Computed formation energy, mean nearest-neighbour distance and density of crystals of space group R3m

Values of formation energy, mean nearest-neighbour distance and density were calculated for 17 crystals of space group R3m using rev-vdW-DF2 in VASP and are tabulated here. The mean atomic mass is computed from the formula and is not an output of the calculations.

| crystal | formation energy (eV/atom) | mean nearest-neighbour distance (Å) | mean atomic mass (u) | density (g/cm³) |
|---|---|---|---|---|
| SiPbBi2 | 0.34 | 2.857 | 163.3 | 8.05 |
| Bi4Te3Se3 | -0.32 | 3.036 | 145.6 | 7.62 |
| Sn2Bi2Te5 | -0.24 | 3.070 | 143.7 | 6.93 |
| Au4GeC2 | 1.16 | 2.285 | 126.4 | 13.11 |
| In3BiTe4Se2 | -0.30 | 2.933 | 122.2 | 6.78 |
| SnPbAs2 | 0.08 | 2.680 | 118.9 | 5.80 |
| GaGe3BiTe6 | -0.13 | 2.895 | 114.7 | 6.61 |
| GePbSe3 | -0.22 | 2.753 | 103.3 | 6.94 |
| InSe | -0.48 | 2.673 | 96.9 | 5.39 |
| PbAs2Te2S2 | -0.03 | 2.837 | 96.6 | 6.43 |
| SiPbP2 | 0.07 | 2.356 | 74.3 | 4.70 |
| GaGeBiS4 | -0.45 | 2.563 | 68.5 | 5.21 |
| GaMo2C | -0.16 | 2.270 | 68.4 | 8.65 |
| NiBrCl | -0.67 | 2.446 | 58.0 | 4.51 |
| ScGeSbS4 | -0.93 | 2.570 | 52.5 | 3.93 |
| CdSiP2 | 0.02 | 2.307 | 50.6 | 3.80 |
| NiSO | -0.49 | 2.053 | 35.6 | 4.46 |

In general, a larger mean nearest-neighbour distance goes with a higher mean atomic mass in this table. PbAs2Te2S2 is an exception to this: its mean nearest-neighbour distance is larger than that of Au4GeC2 (2.837 Å against 2.285 Å), yet its mean atomic mass is lower (96.6 u against 126.4 u). The mean nearest-neighbour distance ranges from 2.053 Å for NiSO to 3.070 Å for Sn2Bi2Te5.